The table below lists density, volume per atom and formation energy for 6 crystals of space group Immm that contain copper, all calculated at the PBE level with SIESTA. Volumes from PBE are usually slightly larger than measured ones, which makes the densities slightly too low.

```json
[
  {"crystal": "Ca2Cu3O5", "density (g/cm³)": 5.0, "volume per atom (Å³)": 11.76, "formation energy (eV/atom)": -1.511},
  {"crystal": "Ba2CuO3", "density (g/cm³)": 6.1, "volume per atom (Å³)": 17.63, "formation energy (eV/atom)": -2.069},
  {"crystal": "Li2CuO2", "density (g/cm³)": 3.5, "volume per atom (Å³)": 10.27, "formation energy (eV/atom)": -1.387},
  {"crystal": "ScAl6Cu6", "density (g/cm³)": 5.2, "volume per atom (Å³)": 14.35, "formation energy (eV/atom)": -0.334},
  {"crystal": "LuAl6Cu6", "density (g/cm³)": 6.3, "volume per atom (Å³)": 14.54, "formation energy (eV/atom)": -0.336},
  {"crystal": "YAl6Cu6", "density (g/cm³)": 5.5, "volume per atom (Å³)": 14.74, "formation energy (eV/atom)": -0.354}
]
```

The highest formation energy in the table belongs to ScAl6Cu6, at -0.334 eV/atom, and the lowest to Ba2CuO3, at -2.069 eV/atom. Across these crystals, density does not follow formation energy in any obvious way. On average, the formation energy comes to -1.656 eV/atom for the 3 crystals that contain oxygen, against -0.341 eV/atom for the rest.